### Calculated volume per atom and maximum zone-centre phonon frequency without LO shift for crystals that contain nitrogen

For 8 crystals that contain nitrogen, we calculated the volume per atom and maximum zone-centre phonon frequency without LO shift with rVV10, using VASP. The results are collected in the following table.

\begin{tabular}{lrrr}
\hline
crystal & structure & volume per atom (Å³) & max. phonon at Γ, no LO shift (cm⁻¹) \\
\hline
H4CN2O & P-42\_1m & 8.7 & 3468 \\
Mg3BN3 & P4/mmm & 10.9 & 1714 \\
B2PN & P-6m2 & 12.6 & 1328 \\
NbN & NiAs type & 11.0 & 627 \\
ScAlN2 & P4/mmm & 10.3 & 617 \\
YAlN2 & P4/mmm & 12.5 & 587 \\
HfGeN2 & R-3m & 13.2 & 553 \\
GeSnN2 & R-3m & 13.6 & 436 \\
\hline
\end{tabular}

GeSnN2 has the largest volume per atom of all entries (13.6 Å³), while H4CN2O has the smallest (8.7 Å³). Crystals with a higher maximum zone-centre phonon frequency without LO shift mostly have a smaller volume per atom. This does not hold for B2PN and ScAlN2. The maximum zone-centre phonon frequency without LO shift of B2PN is higher (1328 cm⁻¹ against 617 cm⁻¹), but its volume per atom of 12.6 Å³ is larger than the 10.3 Å³ of ScAlN2.